**Density of states near the Fermi level, transverse speed of sound and Young's modulus of crystals that contain indium**

This table brings together 9 crystals that contain indium and their density of states near the Fermi level, transverse speed of sound and Young's modulus. The numbers come from PBEsol calculations run in VASP.

```
crystal        structure  DOS within 0.2 eV of the Fermi level (states/eV per atom)  transverse speed of sound (km/s)  Young's modulus (GPa)
Sc3InO             Pm-3m                                                       0.64                              3.68                  172.9
Al2InAsN2          I-4m2                                                       0.18                              3.17                  128.0
In2Ni3Ag          P6/mmm                                                       0.78                              2.16                  109.3
YInAg2           Heusler                                                       0.34                              1.83                   77.4
In2BSb2As          I-4m2                                                       0.12                              2.10                   67.7
InTlPt      half-Heusler                                                       0.45                              1.35                   62.9
In2BSb3            I-4m2                                                       0.14                              1.93                   58.2
AlIn3Sb3As           R3m                                                       0.49                              2.04                   57.5
MgGaIn2            I-4m2                                                       0.38                              1.26                   27.1
```

- Of all the crystals in the table, In2Ni3Ag has the highest density of states near the Fermi level at 0.78 states/eV per atom, while In2BSb2As has the lowest density of states near the Fermi level at 0.12 states/eV per atom.
- The density of states near the Fermi level does not follow the Young's modulus in any obvious way across this set of crystals.
- The mean density of states near the Fermi level is 0.25 states/eV per atom among the 3 crystals that contain antimony, compared with 0.46 states/eV per atom among the rest.